# Crystals of space group F-43m compared by volume per atom, formation energy and density

Below are the volume per atom, formation energy and density of 18 crystals of space group F-43m. The values are results of SevenNet-0+D3(BJ) calculations carried out with SevenNet.

| crystal | volume per atom (Å³) | formation energy (eV/atom) | density (g/cm³) |
|---|---|---|---|
| ReTeS | 21.184 | -0.4619 | 9.0 |
| Si5GeN8 | 8.595 | -0.9972 | 4.5 |
| ZrSi5N8 | 9.256 | -1.0528 | 4.4 |
| HfSi5N8 | 9.157 | -1.1112 | 5.6 |
| Ti5SiN8 | 10.282 | -1.4493 | 4.4 |
| Cd4SiSnO8 | 13.063 | -1.5524 | 6.6 |
| TaZnSbO6 | 13.380 | -1.6953 | 6.4 |
| SiCO4 | 13.610 | -1.7375 | 2.1 |
| TaPbSbO6 | 13.891 | -1.9464 | 8.0 |
| SnSiO4 | 22.694 | -2.0250 | 2.6 |
| MgZnGa4O8 | 10.596 | -2.0611 | 5.6 |
| SiGeO4 | 19.008 | -2.1742 | 2.4 |
| Li6PIO5 | 11.395 | -2.2103 | 3.1 |
| Li6PBrO5 | 10.832 | -2.2814 | 2.7 |
| CaTaSbO6 | 13.493 | -2.3944 | 6.0 |
| BaSrTiSnO6 | 13.236 | -2.8017 | 6.1 |
| MgZnAl4O8 | 9.546 | -2.9147 | 4.0 |
| BaSrZrTiO6 | 13.585 | -3.2851 | 5.6 |

The values show no clear connection between density and formation energy.

Calculations of this kind do not show whether all of these crystals can be made. Some of them exist only on paper.